# Elastic constant C44, mean nearest-neighbour distance, shear modulus and bulk modulus of crystals of two elements

Below are the elastic constant C44, mean nearest-neighbour distance, shear modulus and bulk modulus of 17 crystals of two elements. They were calculated with HISS. The program was the unnamed code.

| crystal | C44 (GPa) | mean nearest-neighbour distance (Å) | shear modulus (GPa) | bulk modulus (GPa) |
|---|---|---|---|---|
| TaPd (P4/nmm) | 135 | 2.679 | 97.80 | 233.21 |
| In2Pd (antifluorite) | 29 | 2.762 | 27.53 | 90.58 |
| MgS (wurtzite) | 21 | 2.444 | 21.59 | 61.71 |
| ScCu (CsCl type) | 45 | 2.828 | 48.62 | 89.71 |
| Ag3P (ReO3 type) | 1 | 2.403 | 12.00 | 46.30 |
| Au3N (ReO3 type) | 18 | 2.132 | 31.54 | 115.18 |
| NiSi2 (fluorite) | 97 | 2.316 | 59.23 | 175.95 |
| Y2C (R-3m) | 24 | 2.487 | 43.54 | 73.14 |
| NbAu3 (P4/mmm) | 72 | 2.887 | 48.72 | 169.58 |
| In2Rh (antifluorite) | 33 | 2.725 | 32.81 | 111.69 |
| Na3P (ReO3 type) | 3 | 2.740 | 7.12 | 14.66 |
| NiGe2 (fluorite) | 43 | 2.443 | 38.94 | 128.61 |
| Zn2Si (antifluorite) | 49 | 2.544 | 39.25 | 81.56 |
| NiMo3 (Pm-3n) | 83 | 2.480 | 117.58 | 291.35 |
| Pt3Re (I4/mmm) | 206 | 2.716 | 163.96 | 346.47 |
| ZnS (wurtzite) | 32 | 2.334 | 37.28 | 81.47 |
| Lu2C (R-3m) | 31 | 2.416 | 54.36 | 81.69 |

Pt3Re has the highest elastic constant C44 in the table, at 206 GPa. Ag3P has the lowest, at 1 GPa. Where the elastic constant C44 is higher, the shear modulus is usually higher too. Compare In2Rh with Y2C. The elastic constant C44 is higher for In2Rh (33 GPa against 24 GPa). The shear modulus is lower for In2Rh (32.81 GPa against 43.54 GPa). This runs against the tendency. The comparison of Zn2Si with Lu2C also runs against the tendency. The elastic constant C44 is 49 GPa for Zn2Si and 31 GPa for Lu2C, so it is higher for Zn2Si. The shear modulus is 39.25 GPa for Zn2Si and 54.36 GPa for Lu2C, so it is lower for Zn2Si.